### Calculated shear modulus, lattice parameter a and elastic constant C33 for crystals of space group P-6m2 that contain selenium

What follows is a table of 8 crystals of space group P-6m2 that contain selenium with their shear modulus, lattice parameter a and elastic constant C33. None of the values is measured. All were calculated at the SevenNet-0+D3(BJ) level using SevenNet 0.13.0.

| crystal | shear modulus (GPa) | a (Å) | C33 (GPa) |
|---|---|---|---|
| Al2SeS | 13.24 | 3.6004 | 32.38 |
| Ga2TeSe | 11.92 | 3.9329 | 33.72 |
| Ga2SeS | 13.40 | 3.6748 | 37.92 |
| GaInSe2 | 14.17 | 3.9030 | 43.47 |
| WMoSe2S2 | 22.35 | 3.2233 | 54.05 |
| MoTeSe | 17.97 | 3.3963 | 76.29 |
| WMoTe2Se2 | 18.55 | 3.4015 | 79.26 |
| AlGaIn2Se6 | 7.08 | 4.2254 | 94.86 |

The lattice parameter a and the shear modulus tend to run against each other. Where the lattice parameter a is larger, the shear modulus is mostly lower. GaInSe2 does not fit this tendency: its lattice parameter a is larger than that of Al2SeS (3.9030 Å against 3.6004 Å), yet its shear modulus is higher (14.17 GPa against 13.24 GPa). Of all the crystals listed, AlGaIn2Se6 has the largest lattice parameter a (4.2254 Å) and WMoSe2S2 the smallest (3.2233 Å). The 4 crystals that contain gallium have a mean lattice parameter a of 3.9340 Å, the others one of 3.4054 Å.